Summary of density and bulk modulus for crystals of space group Pm-3m

Below are the density and bulk modulus of 10 crystals of space group Pm-3m, as calculated using LDA in SIESTA.

```
crystal,density (g/cm³),bulk modulus (GPa)
Ca3SeC,3.13,53.1
Mg8Si3Ge,2.33,59.6
Sb,6.97,66.0
Ca3SnO,4.05,69.0
Cd4S3O,6.66,102.9
Ca3SnSe,3.51,42.7
Hf3TaC4,13.71,294.7
Se,5.88,80.9
Ca3SnS,3.25,47.2
Mg3CuO4,4.60,181.0
```

The highest density belongs to Hf3TaC4 (13.71 g/cm³) and the lowest to Mg8Si3Ge (2.33 g/cm³). There is a general tendency for the bulk modulus to be higher where the density is higher. Compare Sb with Mg3CuO4: density 6.97 g/cm³ against 4.60 g/cm³, bulk modulus 66.0 GPa against 181.0 GPa. Here the higher density comes with a lower bulk modulus, contrary to the tendency. The comparison of Ca3SnSe with Mg8Si3Ge also runs counter to the pattern. The density is higher for Ca3SnSe (3.51 g/cm³ against 2.33 g/cm³), whereas the bulk modulus of Ca3SnSe is lower (42.7 GPa against 59.6 GPa).